Crystals of space group P1 that contain oxygen, calculated effective electron mass and lattice parameter a

For 9 crystals of space group P1 that contain oxygen, the effective electron mass and lattice parameter a were calculated with PBE using CP2K 2026.2. The results are given below.

| crystal | electron mass (mₑ) | a (Å) |
|---|---|---|
| CdSiGeSnO7 | 0.3 | 4.810 |
| TiSi2GeN4O2 | 2.0 | 5.095 |
| HfSiGe2N4O2 | 0.5 | 5.221 |
| Ba3GeSnB6O16 | 0.8 | 5.209 |
| ZrHfTi6O16 | 0.7 | 5.686 |
| Ge2SnS5O | 0.4 | 5.675 |
| Si2As3PO14 | 0.5 | 4.529 |
| Li2Al2SiGe3O12 | 0.4 | 5.448 |
| ZrHf2SnO8 | 1.4 | 5.128 |

The lattice parameter a ranges from 4.529 Å for Si2As3PO14 to 5.686 Å for ZrHfTi6O16. No consistent relation between the lattice parameter a and the effective electron mass is apparent here. Crystals that contain silicon, 5 in number, average a lattice parameter a of 5.021 Å. The rest average 5.425 Å.